Minimum direct gaps of crystals of space group Fd-3m

For 9 crystals of space group Fd-3m, we calculated the minimum direct gaps. The calculations used PBEsol and were carried out in VASP 6.6.1. The mean atomic mass needs no simulation. Each formula determines it.

| crystal | mean atomic mass (u) | minimum direct gap (eV) |
|---|---|---|
| CsAlS2 | 56.00 | 1.89 |
| Y2Ge2O7 | 39.55 | 3.53 |
| Lu2Pb2O7 | 79.67 | 0.97 |
| VAgO3 | 41.36 | 0.97 |
| KTaO3 | 53.61 | 3.65 |
| Sc2Hf2O7 | 50.81 | 2.14 |
| La2Hf2O7 | 67.89 | 4.34 |
| Ca2Nb2O7 | 34.36 | 1.68 |
| V2Cd2O7 | 39.88 | 1.75 |

The minimum direct gap and the mean atomic mass do not follow each other in any obvious way.